### Computed values of Debye temperature and elastic constant C11 for crystals of three elements

The table below contains 14 crystals of three elements, together with their Debye temperature and elastic constant C11 as calculated in MACE 0.3.16 with MACE-MPA-0.

<table>
<tr><th>crystal</th><th>structure</th><th>elastic Debye temperature (K)</th><th>C11 (GPa)</th></tr>
<tr><td>CoRhRu</td><td>P3m1</td><td>508.64</td><td>504</td></tr>
<tr><td>TiAl2Ag</td><td>P4/mmm</td><td>470.10</td><td>189</td></tr>
<tr><td>Rb4VS4</td><td>P-43m</td><td>126.40</td><td>22</td></tr>
<tr><td>GdScSi4</td><td>I-4m2</td><td>273.82</td><td>106</td></tr>
<tr><td>Zn2RhRu</td><td>Heusler</td><td>369.12</td><td>207</td></tr>
<tr><td>Li2LaSn</td><td>Heusler</td><td>312.80</td><td>109</td></tr>
<tr><td>AlCo6Cu</td><td>P4/mmm</td><td>433.37</td><td>218</td></tr>
<tr><td>TiTa2Co9</td><td>R3m</td><td>429.35</td><td>378</td></tr>
<tr><td>Ge3Sn5Pb4</td><td>P3m1</td><td>109.23</td><td>46</td></tr>
<tr><td>CuPbTe2</td><td>P4/mmm</td><td>157.56</td><td>66</td></tr>
<tr><td>TiPdPt2</td><td>P4mm</td><td>271.52</td><td>289</td></tr>
<tr><td>Si9Sn2C</td><td>P3</td><td>363.73</td><td>104</td></tr>
<tr><td>Ta2Co3Ag</td><td>R-3m</td><td>325.35</td><td>341</td></tr>
<tr><td>YScSb</td><td>P4/nmm</td><td>311.22</td><td>108</td></tr>
</table>

Among these crystals, the Debye temperature of CoRhRu is the highest, at 508.64 K. That of Ge3Sn5Pb4 is the lowest, at 109.23 K. Crystals with a higher elastic constant C11 tend to have a higher Debye temperature as well. The tendency does not hold for every pair. For TiPdPt2, the elastic constant C11 is higher than for Si9Sn2C (289 GPa and 104 GPa), but the Debye temperature is lower (271.52 K and 363.73 K).